Calculated minimum direct gaps for crystals that contain aluminium

The table below covers 8 crystals that contain aluminium. Its columns give the minimum direct gaps. None of these values was measured. They come from LDA calculations in PySCF. The geometry of each crystal was relaxed earlier, using PBEsol. Mean atomic mass comes straight from the chemical formula, not from the calculations.

| crystal | minimum direct gap (eV) | mean atomic mass (u) |
|---|---|---|
| AlP (wurtzite) | 2.28 | 28.98 |
| AlN (zinc blende) | 4.33 | 20.49 |
| Al2O3 (R-3c) | 6.00 | 20.39 |
| AlBAs2 (R3m) | 0.58 | 46.91 |
| Al2AsP (P3m1) | 1.83 | 39.96 |
| Al2InAsP2 (Imm2) | 1.17 | 50.94 |
| AlBN2 (P3m1) | 5.20 | 16.45 |
| LaScAl2O6 (R32) | 3.80 | 33.38 |

- In most cases a higher mean atomic mass goes with a smaller minimum direct gap.
- The tendency does not always hold. For Al2O3 the mean atomic mass is 20.39 u, for AlBN2 it is 16.45 u. The minimum direct gap of Al2O3 is 6.00 eV, which is larger than the 5.20 eV of AlBN2.
- The 3 crystals that contain arsenic have a mean minimum direct gap of 1.19 eV. For the others the mean is 4.32 eV.
- The largest minimum direct gap belongs to Al2O3 (6.00 eV). The smallest minimum direct gap belongs to AlBAs2 (0.58 eV).